The table below gives the net spin moment per atom and band gap of 14 crystals that contain manganese, as calculated with HSE06 in the unnamed plane-wave code. Before these calculations, the structures were relaxed with r2SCAN. The column with the mean atomic mass is given by the formula alone and is not a calculated result.

```json
[
  {"crystal": "MnNiF6", "structure": "R-3", "net moment per atom (μB)": 0.6, "band gap (eV)": 3.55, "mean atomic mass (u)": 28.45},
  {"crystal": "SrMnPF", "structure": "P4/nmm", "net moment per atom (μB)": 1.2, "band gap (eV)": 0.00, "mean atomic mass (u)": 48.13},
  {"crystal": "MnIn2F4", "structure": "I4/mmm", "net moment per atom (μB)": 0.7, "band gap (eV)": 2.50, "mean atomic mass (u)": 51.51},
  {"crystal": "Mn5B2", "structure": "C2/c", "net moment per atom (μB)": 2.4, "band gap (eV)": 0.00, "mean atomic mass (u)": 42.33},
  {"crystal": "MnAl", "structure": "CsCl type", "net moment per atom (μB)": 1.8, "band gap (eV)": 0.00, "mean atomic mass (u)": 40.96},
  {"crystal": "MnO2", "structure": "P4_2nm", "net moment per atom (μB)": 0.0, "band gap (eV)": 2.29, "mean atomic mass (u)": 28.98},
  {"crystal": "Mn5Ge2", "structure": "C2/c", "net moment per atom (μB)": 2.7, "band gap (eV)": 0.00, "mean atomic mass (u)": 59.99},
  {"crystal": "MnPbPF", "structure": "P4/nmm", "net moment per atom (μB)": 1.1, "band gap (eV)": 0.00, "mean atomic mass (u)": 78.03},
  {"crystal": "ZrMnF6", "structure": "Fm-3m", "net moment per atom (μB)": 0.6, "band gap (eV)": 5.51, "mean atomic mass (u)": 32.52},
  {"crystal": "MnCd3Se4", "structure": "Pmm2", "net moment per atom (μB)": 0.0, "band gap (eV)": 1.79, "mean atomic mass (u)": 88.51},
  {"crystal": "Li4Nb3Mn3Te2O16", "structure": "Cm", "net moment per atom (μB)": 0.5, "band gap (eV)": 1.72, "mean atomic mass (u)": 35.09},
  {"crystal": "MnRhSb", "structure": "half-Heusler", "net moment per atom (μB)": 1.3, "band gap (eV)": 0.00, "mean atomic mass (u)": 93.20},
  {"crystal": "MnPbO2", "structure": "Cmcm", "net moment per atom (μB)": 0.8, "band gap (eV)": 0.00, "mean atomic mass (u)": 73.53},
  {"crystal": "MnCd3S4", "structure": "Pmm2", "net moment per atom (μB)": 0.0, "band gap (eV)": 2.32, "mean atomic mass (u)": 65.05}
]
```

Where the net spin moment per atom is larger, the band gap is mostly smaller. This does not hold for MnNiF6 and MnCd3Se4. The net spin moment per atom of MnNiF6 is larger (0.6 μB against 0.0 μB), but its band gap is larger, at 3.55 eV against 1.79 eV.